This table contains calculated values of Poisson's ratio, shear modulus and mean nearest-neighbour distance for 7 crystals of space group P2/m. The calculations used PET-MAD-S 1.6+D3(BJ) and were carried out in UPET.

<table>
<tr><th>crystal</th><th>Poisson's ratio</th><th>shear modulus (GPa)</th><th>mean nearest-neighbour distance (Å)</th></tr>
<tr><td>PtSnS4</td><td>0.24</td><td>29.1</td><td>2.4251</td></tr>
<tr><td>ZrPtS4</td><td>0.23</td><td>24.5</td><td>2.4441</td></tr>
<tr><td>YSc2GaN4</td><td>0.23</td><td>122.5</td><td>2.2076</td></tr>
<tr><td>ScSbTeSe2</td><td>0.24</td><td>20.6</td><td>2.7464</td></tr>
<tr><td>YSc5N6</td><td>0.17</td><td>161.0</td><td>2.2359</td></tr>
<tr><td>YSc2AlN4</td><td>0.21</td><td>137.7</td><td>2.1994</td></tr>
<tr><td>ScAg2AsS4</td><td>0.37</td><td>22.4</td><td>2.6254</td></tr>
</table>

On the whole, shear modulus decreases as mean nearest-neighbour distance increases. Entries with a larger mean nearest-neighbour distance mostly show a lower shear modulus. YSc5N6 and YSc2GaN4 deviate from this tendency. YSc5N6 has the larger mean nearest-neighbour distance of the two (2.2359 Å against 2.2076 Å), yet its shear modulus is higher than that of YSc2GaN4 (161.0 GPa against 122.5 GPa). The largest mean nearest-neighbour distance in the table belongs to ScSbTeSe2 (2.7464 Å), the smallest to YSc2AlN4 (2.1994 Å).